## Calculated volume per atom and density of crystals of space group R3m

The volume per atom and density of 7 crystals of space group R3m appear in the table that follows. They come from calculations with PBE, carried out in VASP 6.6.1. The mean atomic mass listed here is fixed by the formula and is not part of the computed data.

| crystal | volume per atom (Å³) | density (g/cm³) | mean atomic mass (u) |
|---|---|---|---|
| Li5B4 | 12.0 | 1.201 | 8.7 |
| Al3SiNO | 12.0 | 3.196 | 23.2 |
| Al3Si2I | 21.9 | 3.331 | 44.0 |
| Ga2SiS | 22.5 | 3.676 | 49.9 |
| ZnCdSe2 | 26.7 | 5.220 | 83.9 |
| MgZn4O | 14.4 | 5.805 | 50.3 |
| ZrNb2N3 | 13.3 | 6.653 | 53.2 |

The volume per atom and the mean atomic mass broadly rise together: the crystals with a larger volume per atom are, for the most part, those with a higher mean atomic mass. Compare Al3Si2I with ZrNb2N3: Al3Si2I has the larger volume per atom, 21.9 Å³ as against 13.3 Å³, and yet its mean atomic mass (44.0 u) is lower than that of ZrNb2N3 (53.2 u).